## Minimum direct gap and mean nearest-neighbour distance of films with (11-20) faces from calculation

The following table reports calculated minimum direct gap and mean nearest-neighbour distance for 12 films with (11-20) faces, obtained with r2SCAN+rVV10 in the unnamed code.

```
crystal,crystal structure,film,minimum direct gap (eV),mean nearest-neighbour distance (Å)
InCuO2(11-20),P6_3/mmc,8.4 Å,0.465,1.892
NaCoO2(11-20),R-3m,5.8 Å,0.626,1.954
Zn2AsBr(11-20),R3m,10.1 Å,1.223,2.390
NaBiO3(11-20),R-3,11.2 Å,1.323,2.112
Y2ScGaN4(11-20),R3m,6.6 Å,1.511,2.079
RbPb2AsBr2(11-20),P-6m2,4.3 Å,1.705,2.957
BaMg2As2(11-20),P-3m1,13.4 Å,1.715,2.771
Al2PN(11-20),P3m1,7.0 Å,1.939,1.956
BeCdTeSe(11-20),P3m1,12.5 Å,2.049,2.356
BaNiF6(11-20),R-3m,7.3 Å,2.251,1.891
CaSnO3(11-20),R-3,11.0 Å,2.899,2.076
Al3GaP2N2(11-20),P3m1,3.5 Å,3.079,1.975
```

No systematic correlation between the mean nearest-neighbour distance and the minimum direct gap is apparent in these data.